## Crystals of space group P6/mmm: volume per atom and density

For this table I ran VASP 6.6.1 with PBE on 16 crystals of space group P6/mmm and took their volume per atom and density from the output. The mean atomic mass I list is simply worked out from the formula of each crystal.

```
crystal   mean atomic mass (u)  volume per atom (Å³)  density (g/cm³)
Si5Ge2                   40.81                  16.8             4.04
Be3CdS2                  33.93                  14.3             3.95
BeCd3S4                  59.31                  18.6             5.29
Sc4Br                    51.95                  35.0             2.46
Rb2H3                    34.79                  35.6             1.62
CsLa5                   137.91                  45.8             5.00
TiH4                     10.38                   6.6             2.62
Li3GaAs2                 40.06                  17.3             3.85
Be7Te                    23.84                  21.6             1.83
WTe                     155.72                  21.3            12.14
IrMo2                   128.04                  15.4            13.80
Sc2Mo                    61.95                  19.6             5.26
ScCr2                    49.65                  16.8             4.91
NiMoSi3                  47.78                  18.3             4.34
Zr3NbTe2                103.63                  23.7             7.26
KRe                     112.65                  26.4             7.08
```

As far as I can see, mean atomic mass and density tend to rise together here. Compare Sc4Br with Si5Ge2. The mean atomic mass of Sc4Br is 51.95 u, that of Si5Ge2 40.81 u, but the density of Sc4Br, 2.46 g/cm³, is lower than that of Si5Ge2, 4.04 g/cm³. Sc4Br is less dense than Si5Ge2 even though its atoms are heavier, because they take up more room: 35.0 Å³ per atom against 16.8 Å³. I averaged the density separately: 7.80 g/cm³ for the 3 crystals that contain molybdenum, and 4.77 g/cm³ for the rest. Of all the crystals here, IrMo2 has the highest density, 13.80 g/cm³, and Rb2H3 the lowest density, 1.62 g/cm³.